Gathered in the table are 8 beryllium vacancies, together with their outward shift of the neighbours and defect formation energy as calculated with UPET using PET-OMat-S.

```
crystal     crystal structure                                      defect  mean outward shift of neighbours (Å)  defect formation energy (eV)
BeCdSn2As4              I-42m                Be vacancy, cell of 31 atoms                                 −0.20                           1.7
YNbBe2Si2               P-3m1                Be vacancy, cell of 23 atoms                                 −0.14                           0.9
Be4NiSi                 F-43m                Be vacancy, cell of 23 atoms                                 −0.07                           0.2
Be3Cu                    C2/m  Be vacancy (site 1 of 3), cell of 23 atoms                                 −0.03                           0.7
TiBe3                    R-3m  Be vacancy (site 2 of 3), cell of 35 atoms                                 −0.02                           1.5
BeGeAs2                  P3m1                Be vacancy, cell of 35 atoms                                  0.01                           2.1
BeO                  P4_2/mnm                Be vacancy, cell of 31 atoms                                  0.15                           8.4
ZnBe3O4                  Amm2  Be vacancy (site 2 of 2), cell of 31 atoms                                  0.30                           7.4
```

The data suggest that the outward shift of the neighbours is generally larger in crystals whose defect formation energy is higher. One pair that goes against it is the Be vacancy in BeCdSn2As4 and the Be vacancy in Be3Cu. Although the Be vacancy in BeCdSn2As4 has the higher defect formation energy, 1.7 eV compared with 0.7 eV, its outward shift of the neighbours of −0.20 Å is smaller than the −0.03 Å of the Be vacancy in Be3Cu. The Be vacancy in BeCdSn2As4 has the smallest outward shift of the neighbours in the table, −0.20 Å, whereas that of the Be vacancy in ZnBe3O4, 0.30 Å, is the largest. The energies of the defects, all of which are neutral, are given for the exchange of atoms with the pure elements.